### Notes on crystals that contain gold: maximum atomic spin moments

Below you find the maximum atomic spin moments for 8 crystals that contain gold. The numbers are calculated values. We used rSCAN in VASP. We did not relax the structures with the same method. That step was done with PBEsol. No calculation is behind the mean atomic mass. You can read it off the formula.

| crystal | mean atomic mass (u) | max. spin moment of an atom (μB) |
|---|---|---|
| EuAuSb (P6_3/mmc) | 157 | 6.531 |
| SrEuAu2As2 (P-3m1) | 131 | 6.510 |
| CrAuTe2 (P-3m1) | 126 | 3.500 |
| MnAu (C2/m) | 126 | 3.987 |
| SrEuAgAuAs2 (P3m1) | 116 | 6.521 |
| In2Co2NiAu (P3m1) | 101 | 1.355 |
| CrAuO2 (C2/m) | 70 | 2.801 |
| AlFe3AuB7 (Pm) | 39 | 0.550 |

The largest maximum atomic spin moment belongs to EuAuSb (6.531 μB). The smallest maximum atomic spin moment belongs to AlFe3AuB7 (0.550 μB). In most cases a higher mean atomic mass goes with a larger maximum atomic spin moment. Compare CrAuTe2 with SrEuAgAuAs2. The mean atomic mass is 126 u for CrAuTe2 and 116 u for SrEuAgAuAs2. By the tendency, you would expect the opposite of what we find: the maximum atomic spin moment of CrAuTe2 is smaller, 3.500 μB against 6.521 μB. Among the crystals that contain europium, 3 in all, the mean maximum atomic spin moment is 6.521 μB. Among the others it is 2.439 μB.